## Density of states near the Fermi level, formation energy and mean nearest-neighbour distance, calculated for crystals that contain niobium

Calculated values of density of states near the Fermi level, formation energy and mean nearest-neighbour distance are given for 11 crystals that contain niobium. The calculations used PBEsol in SIESTA. Unlike the other columns, the mean atomic mass comes from the formula alone.

```
crystal,DOS within 0.2 eV of the Fermi level (states/eV per atom),formation energy (eV/atom),mean nearest-neighbour distance (Å),mean atomic mass (u)
Sr2NbBiO6 (P4/mmm),0.1,-2.4002,2.23,57
NbAg (CsCl type),0.9,0.5228,2.83,100
Li2TaNbSe6 (P4/m),0.3,-0.7050,2.61,76
Zr3NbSi4 (Pmmm),0.5,-0.5805,2.68,60
Nb2Se5 (I4/mmm),0.5,-0.2003,2.44,83
Nb2Ru (I4/mmm),0.9,-0.1739,2.75,96
HfNbN2 (P3m1),0.7,-1.3473,2.04,75
TaNbN (P4/nmm),0.6,-0.9762,2.21,96
NbAg (Pmma),0.6,0.2466,2.74,100
HfTaNb2N4 (P-6m2),0.2,-1.6659,2.20,75
Zr3NbN4 (Pm-3m),0.4,-1.9687,2.26,53
```

On the whole, the mean nearest-neighbour distance rises with the formation energy. Compare HfNbN2 with Sr2NbBiO6: the formation energy is -1.3473 eV/atom against -2.4002 eV/atom, so higher for HfNbN2, while the mean nearest-neighbour distance of HfNbN2 is smaller, 2.04 Å against 2.23 Å. NbAg (CsCl type) has the largest mean nearest-neighbour distance (2.83 Å), while HfNbN2 has the smallest mean nearest-neighbour distance (2.04 Å).